Density and mean nearest-neighbour distance of crystals that contain thorium

The table below holds calculated values of density and mean nearest-neighbour distance for 7 crystals that contain thorium. All of them come from r2SCAN+D4 runs in the unnamed plane-wave code.

```
crystal	structure	density (g/cm³)	mean nearest-neighbour distance (Å)
Th2CeO6	Immm	9.123	2.38
ThB6	Pm-3m	7.171	1.82
ThP	CsCl type	9.800	3.07
Th2Ga	I4/mcm	10.787	3.09
ThSiO4	I4_1/amd	6.692	1.76
Th2AsP	P4/mmm	10.202	3.11
ThAs	CsCl type	10.587	3.15
```

In most pairs of crystals, the one with the higher density also has the larger mean nearest-neighbour distance. Compare Th2Ga with Th2AsP: Th2Ga has the higher density (10.787 g/cm³ versus 10.202 g/cm³) but the smaller mean nearest-neighbour distance (3.09 Å versus 3.11 Å). Of all entries, ThAs reaches the largest mean nearest-neighbour distance (3.15 Å), while ThSiO4 stays at the smallest (1.76 Å).